The entries in the table are the mean nearest-neighbour distance, density of states near the Fermi level and work function of 10 films with (100) faces that contain palladium, computed with r2SCAN in VASP.

| crystal | crystal structure | film | mean nearest-neighbour distance (Å) | DOS within 0.2 eV of the Fermi level (states/eV per atom) | work function (eV) |
|---|---|---|---|---|---|
| LaPd2Ge2(100) | I4/mmm | 6.5 Å | 2.6181 | 0.817 | 3.93 |
| NiPdGe2(100) | Pmn2_1 | 3.5 Å | 2.4416 | 0.619 | 4.97 |
| Sr2AlPd2(100) | Fdd2 | 7.7 Å | 2.7282 | 0.681 | 2.94 |
| Ni4Pd(100) | C2/m | 10.8 Å | 2.4267 | 1.034 | 4.61 |
| Pd4S(100) | P-42_1c | 5.1 Å | 2.2802 | 1.007 | 5.10 |
| InPd2(100) | Pnma | 8.4 Å | 2.7005 | 0.417 | 4.28 |
| SrPd2Ge2(100) | I4/mmm | 6.5 Å | 2.6231 | 0.497 | 3.62 |
| NiPdSiGe(100) | Pmn2_1 | 10.0 Å | 2.3355 | 0.326 | 4.68 |
| PdRuSiGe(100) | P2_1 | 9.6 Å | 2.4623 | 0.349 | 4.39 |
| CaPd2Ge2(100) | I4/mmm | 8.5 Å | 2.5844 | 0.519 | 4.09 |

The largest mean nearest-neighbour distance in the table belongs to Sr2AlPd2(100) (2.7282 Å), the smallest to Pd4S(100) (2.2802 Å). As a rule, though not always, a crystal with a larger mean nearest-neighbour distance has a smaller work function. An exception is found in InPd2(100) and LaPd2Ge2(100), where the crystal with the larger mean nearest-neighbour distance, InPd2(100) (2.7005 Å against 2.6181 Å), has the larger work function, 4.28 eV against 3.93 eV.